For 8 films that contain copper, the mean nearest-neighbour distance, density of states near the Fermi level and maximum atomic spin moment were calculated with GPAW at the PBE level. The results are given in the table.

```
crystal            crystal structure                     film  mean nearest-neighbour distance (Å)  DOS within 0.2 eV of the Fermi level (states/eV per atom)  max. spin moment of an atom (μB)
VCoCu(100)                      I4mm                    6.0 Å                               2.3514                                                       1.19                             1.133
Co2Cu(110)                    I4/mmm                    7.2 Å                               2.4104                                                       0.98                             1.816
CoCu(100)                       C2/m                   16.5 Å                               2.4498                                                       0.90                             1.698
Fe2CoCu(110)                    Pmmm                    8.3 Å                               2.4610                                                       1.02                             2.727
CoCu2(001)                    I4/mmm                   16.9 Å                               2.4971                                                       0.86                             1.687
MnZn2Cu(110)                  P4/mmm                    7.7 Å                               2.5847                                                       0.62                             3.473
Mn3Cu2Pt5Sb5(110)                  –  11 Å, Cu at the surface                               2.6125                                                       0.44                             3.846
YZr2Cu3(110)                       –   7 Å, Zr at the surface                               2.8263                                                       1.27                             0.263
```

Where the density of states near the Fermi level is higher, the maximum atomic spin moment is mostly smaller. Fe2CoCu(110) goes against this: its density of states near the Fermi level is higher than that of CoCu2(001) (1.02 states/eV per atom against 0.86 states/eV per atom), yet its maximum atomic spin moment is larger (2.727 μB against 1.687 μB). The extremes of the density of states near the Fermi level are given by YZr2Cu3(110) with 1.27 states/eV per atom at the upper end and by Mn3Cu2Pt5Sb5(110) with 0.44 states/eV per atom at the lower end.